We ran PW91 calculations in FLEUR MaX-R8.1 for 6 crystals of space group R-3m, and the table shows the resulting band gap and effective electron mass. We started from structures that had been relaxed with PBEsol. The mean atomic mass column needs no calculation of its own, since the formula fixes it.

```
crystal   mean atomic mass (u)  band gap (eV)  electron mass (mₑ)
ScInN2                    46.9           1.90                 0.7
AgHF2                     36.7           1.59                 0.6
YGaN2                     46.7           1.55                 0.4
NaBiSe2                   97.5           1.12                 0.2
RbKSn2O3                  58.6           1.12                 0.3
NaInSe2                   73.9           1.07                 0.3
```

On the whole, band gap and effective electron mass rise together here: a larger band gap usually comes with a larger effective electron mass. An example that goes the other way: the band gap of NaBiSe2 (1.12 eV) is larger than that of NaInSe2 (1.07 eV), and still NaBiSe2 has a smaller effective electron mass, 0.2 mₑ compared with 0.3 mₑ. The band gap spans from 1.07 eV for NaInSe2 up to 1.90 eV for ScInN2.